Crystals of space group R-3m that contain hydrogen: band gap, elastic constant C12 and maximum zone-centre phonon frequency without LO shift

For 10 crystals of space group R-3m that contain hydrogen, the band gap, elastic constant C12 and maximum zone-centre phonon frequency without LO shift were calculated with PBEsol, using VASP. The values are given in the table below.

```
crystal   band gap (eV)  C12 (GPa)  max. phonon at Γ, no LO shift (cm⁻¹)
BaPbH6             0.00      16.55                               1373.25
LiAgH2             0.52      24.40                               1704.74
Sc3GaH12           0.99      18.01                               1817.45
AgHF2              1.41      41.52                               1578.38
Sr2HN              1.74      26.58                                697.68
CsNaH2             1.98      13.26                                791.78
Na2HCl             3.88      16.63                                656.14
Li2HCl             3.90      24.93                                745.92
NaHF2              6.90      18.70                               1709.78
LiHF2              8.12      22.35                               1773.54
```

No clear relation between the band gap and the elastic constant C12 is seen in this table. The lowest elastic constant C12 is obtained for CsNaH2, with 13.26 GPa, and the highest for AgHF2, with 41.52 GPa.

It is usual for band gaps obtained with PBEsol to be smaller than those measured.